In this example we consider 14 crystals that contain samarium. For each of them the mean nearest-neighbour distance, bulk modulus and Poisson's ratio were calculated at the PET-OMat-S level using UPET 0.3.1, and the results are collected in the following table.

\begin{tabular}{lrrrr}
\hline
crystal & structure & mean nearest-neighbour distance (Å) & bulk modulus (GPa) & Poisson's ratio \\
\hline
Li2NdSm & Heusler & 3.2956 & 26 & 0.342 \\
LaSm & R-3m & 3.6668 & 27 & 0.286 \\
SmBiTe & P4/nmm & 3.2068 & 50 & 0.267 \\
LaSmSb2Te2 & P4mm & 3.1859 & 54 & 0.367 \\
SmTe & NiAs type & 3.1667 & 58 & 0.325 \\
Sm2TeS2 & P-3m1 & 2.8760 & 58 & 0.333 \\
NaSmS2 & P4/mmm & 2.7685 & 60 & 0.266 \\
SmLuTe2 & R-3m & 3.0505 & 61 & 0.338 \\
SmInRh2Bi & I4mm & 2.7712 & 66 & 0.388 \\
NaSmNi4Si2 & P-6m2 & 2.4670 & 73 & 0.302 \\
SmTi2AlN & P4/mmm & 2.3482 & 117 & 0.281 \\
SmCoPF & P4/nmm & 2.3575 & 128 & 0.252 \\
SmAuO3 & cubic perovskite & 2.2349 & 144 & 0.443 \\
SmAgO3 & cubic perovskite & 2.1947 & 152 & 0.377 \\
\hline
\end{tabular}

In most cases, a crystal whose bulk modulus is higher has a mean nearest-neighbour distance that is smaller. The tendency does not hold for every pair. Compare LaSm and Li2NdSm: LaSm has the higher bulk modulus (27 GPa against 26 GPa), while its mean nearest-neighbour distance is larger (3.6668 Å against 3.2956 Å). Of the crystals in the table, LaSm has the largest mean nearest-neighbour distance, 3.6668 Å, and SmAgO3 has the smallest, 2.1947 Å.